## A table of crystals that contain sulfur with their formation energy and band gap

We consider 10 crystals that contain sulfur. Their formation energy and band gap, given in the table, are results of HSE06 calculations carried out in VASP.

| crystal | structure | formation energy (eV/atom) | band gap (eV) |
|---|---|---|---|
| AgSbSeS | R3m | -0.1743 | 0.5 |
| TlAgS2 | I-42d | -0.2052 | 0.6 |
| InAgSeS | R3m | -0.4382 | 0.6 |
| SrAs2S6 | P-31m | -0.3021 | 1.2 |
| Zr2HfTiS6O2 | C2 | -1.8071 | 1.6 |
| Ca2Ti2S3O3 | Fmm2 | -2.4354 | 1.6 |
| Cd4SeS3 | Cm | -0.7427 | 1.9 |
| Al2GaAg3S6 | P31m | -0.6970 | 2.5 |
| K2S3 | Cmc2_1 | -0.8604 | 2.5 |
| MgS | rock salt | -1.5679 | 3.8 |

Among these crystals, AgSbSeS has the highest formation energy and Ca2Ti2S3O3 the lowest. A larger band gap is generally accompanied by a lower formation energy in this table.

The tendency does not hold in every case. Compare Al2GaAg3S6 and Zr2HfTiS6O2: the former has the larger band gap (2.5 eV against 1.6 eV), but its formation energy is higher (-0.6970 eV/atom against -1.8071 eV/atom). A further exception should be recorded. Of K2S3 and Ca2Ti2S3O3, it is K2S3 that has the larger band gap (2.5 eV, compared with 1.6 eV for Ca2Ti2S3O3). Nevertheless, its formation energy is higher, with -0.8604 eV/atom for K2S3 and -2.4354 eV/atom for Ca2Ti2S3O3. Averaged over the 4 crystals that contain silver, the formation energy is -0.3787 eV/atom. For the remaining crystals the mean is -1.2859 eV/atom.